Table of effective electron mass and bulk modulus for crystals that contain tellurium

Below are the effective electron mass and bulk modulus of 7 crystals that contain tellurium. None of these numbers are measured. They come from rev-vdW-DF2 calculations done in CP2K 2026.2.

```
crystal               electron mass (mₑ)  bulk modulus (GPa)
ScGeBiTe4 (R3m)                    0.507                36.3
GeSnTeSe (R3m)                     0.278                35.2
GeBiSbTe4 (R3m)                    0.126                34.2
Sc4GeTe7 (P-3m1)                   0.631                32.6
B2Te5 (I4/m)                       0.353                28.9
AlGaIn2Te4 (P3m1)                  0.268                20.6
Rb2Te (antifluorite)               0.281                12.7
```

For these crystals, knowing the bulk modulus does not help much in guessing the effective electron mass. If you take only the 4 crystals that contain germanium, their mean bulk modulus is 34.6 GPa. For the others it is 20.7 GPa.